## Crystals that contain nitrogen and their band gaps

Calculations with GPAW at the LDA level have now been completed for 8 crystals that contain nitrogen, and the table gives their band gaps. As input, the calculations used structures previously relaxed with rev-vdW-DF2. Unlike the other columns, the mean atomic mass comes from the formula and not from the calculations.

| crystal | structure | band gap (eV) | mean atomic mass (u) |
|---|---|---|---|
| AlB2N3 | P3m1 | 0.0 | 15.1 |
| Al3B3P2N4 | P3m1 | 0.0 | 19.3 |
| Al3In3Sb2N4 | P3m1 | 0.0 | 60.4 |
| SnPbNF | Pmm2 | 0.0 | 89.7 |
| B2PN | C2/m | 0.3 | 16.7 |
| LaAgNCl | R3m | 1.4 | 74.1 |
| AlBN2 | Pm | 1.5 | 16.5 |
| AlN | P-6m2 | 1.8 | 20.5 |

In this table, band gap and mean atomic mass show no clear relation to each other.